This table covers 12 chlorine vacancies in crystals that contain chlorine. It shows the maximum atomic spin moment, defect formation energy and maximum gap near the Fermi level of each. The values were computed with r2SCAN, using GPAW.

```
crystal	crystal structure	defect	max. spin moment of an atom (μB)	defect formation energy (eV)	max. gap near the Fermi level (eV)
CsRbPdCl6	F-43m	Cl vacancy, cell of 35 atoms	0.5	1.15	0.827
Cs2TeCl6	Fm-3m	Cl vacancy, cell of 35 atoms	0.3	2.04	1.009
Ca3AsCl3	Pm-3m	Cl vacancy, cell of 27 atoms	0.0	4.92	1.262
Li6VCl8	Fm-3m	Cl vacancy (6-fold site), cell of 29 atoms	2.5	5.03	2.840
PbCl2	fluorite	Cl vacancy, cell of 23 atoms	0.0	3.64	2.959
Na3BrCl2	I4/mmm	Cl vacancy, cell of 29 atoms	0.0	4.95	3.948
K2BrCl	P4/mmm	Cl vacancy, cell of 31 atoms	0.0	4.90	3.987
CaCl2	fluorite	Cl vacancy, cell of 23 atoms	0.0	4.69	4.213
SrCl2	fluorite	Cl vacancy, cell of 23 atoms	0.0	0.56	4.298
CsSrCl3	Cmcm	Cl vacancy (5-fold site), cell of 29 atoms	0.0	4.91	4.347
CsCl	rock salt	Cl vacancy, cell of 31 atoms	0.0	0.21	4.465
KCl	rock salt	Cl vacancy, cell of 31 atoms	0.0	0.42	4.508
```

The Cl vacancy in KCl has the largest maximum gap near the Fermi level in the table, at 4.508 eV. The Cl vacancy in CsRbPdCl6 has the smallest, at 0.827 eV. The maximum gap near the Fermi level mostly falls as the maximum atomic spin moment grows. A few crystals may break this pattern. The Cl vacancy in Li6VCl8 and the Cl vacancy in Cs2TeCl6 go against this tendency. The Cl vacancy in Li6VCl8 has the larger maximum atomic spin moment, 2.5 μB against 0.3 μB. Yet its maximum gap near the Fermi level is larger, 2.840 eV against 1.009 eV.

We treat neutral defects only. Atoms are exchanged with the pure elements in the energies given.